### Worked example: elastic constant C13, elastic constant C44 and maximum zone-centre phonon frequency without LO shift of crystals of space group P4_2/mmc

The table below lists the elastic constant C13, elastic constant C44 and maximum zone-centre phonon frequency without LO shift of 7 crystals of space group P4_2/mmc, all calculated with PET-OMAD-S in UPET 0.3.1.

| crystal | C13 (GPa) | C44 (GPa) | max. phonon at Γ, no LO shift (cm⁻¹) |
|---|---|---|---|
| PdS | 112.74 | 13.64 | 412 |
| AgGeAs | 38.67 | 3.93 | 284 |
| SrAgAs | 18.92 | 4.50 | 315 |
| AlWMo2 | 116.84 | 110.10 | 350 |
| PtS | 129.32 | 26.47 | 461 |
| Ti2AlW | 83.22 | 45.08 | 322 |
| PdO | 163.25 | 29.06 | 623 |

- At one end of the range of elastic constants C13 stands PdO, with 163.25 GPa. At the other end is SrAgAs, with 18.92 GPa.
- As a general tendency, where the maximum zone-centre phonon frequency without LO shift is higher, the elastic constant C13 is higher too.
- Compare PdS with AlWMo2. The maximum zone-centre phonon frequency without LO shift of PdS is higher (412 cm⁻¹ against 350 cm⁻¹), while its elastic constant C13 is lower (112.74 GPa against 116.84 GPa).